For this exercise, the band gaps of 10 crystals of two elements were calculated with LDA+SOC, using the unnamed code, and collected in the table below. Unlike the other columns, the mean atomic mass was not calculated but taken from the chemical formula.

```
crystal,structure,band gap (eV),mean atomic mass (u)
InAs,zinc blende,0.00,94.9
CoSb3,skutterudite,0.11,106.1
HgF2,fluorite,0.27,79.5
Rb2S,antifluorite,1.81,67.7
MgTe,wurtzite,2.08,76.0
Li2Te,antifluorite,2.11,47.2
Li2Se,antifluorite,2.68,31.0
TeO2,P2_12_12_1,2.76,53.2
Ga2O3,corundum,2.81,37.5
LiI,rock salt,3.68,66.9
```

On the whole, the band gap was smaller where the mean atomic mass was higher. One exception was LiI. Its mean atomic mass of 66.9 u was higher than the 31.0 u of Li2Se, but its band gap of 3.68 eV was larger than the 2.68 eV of Li2Se.